### Crystals of space group I4/mmm: mean nearest-neighbour distance and density

Values for mean nearest-neighbour distance and density of 13 crystals of space group I4/mmm come from PW91 calculations run in VASP 6.6.1.

| crystal | mean nearest-neighbour distance (Å) | density (g/cm³) |
|---|---|---|
| WMo2 | 2.749 | 13.00 |
| TiTaMo10 | 2.737 | 10.26 |
| NbGa3 | 2.705 | 7.78 |
| NbSi2 | 2.703 | 5.50 |
| WSi2 | 2.614 | 9.65 |
| Li5BrCl4 | 2.536 | 2.39 |
| ZrAl8Co4 | 2.528 | 5.00 |
| HfAl8Co4 | 2.523 | 5.84 |
| TiAl8Co4 | 2.501 | 4.68 |
| Fe | 2.422 | 8.71 |
| TiBe12 | 2.162 | 2.32 |
| CaC2 | 1.694 | 2.20 |
| Li2CN2 | 1.571 | 1.50 |

WMo2 has the highest density (13.00 g/cm³), Li2CN2 the lowest (1.50 g/cm³). A higher density usually goes with a larger mean nearest-neighbour distance. Fe and Li5BrCl4 go against this: Fe has the higher density (8.71 g/cm³ vs 2.39 g/cm³), yet its mean nearest-neighbour distance is smaller (2.422 Å vs 2.536 Å). Going down the group (TiAl8Co4 4.68 g/cm³, ZrAl8Co4 5.00 g/cm³, HfAl8Co4 5.84 g/cm³), the density rises at each step.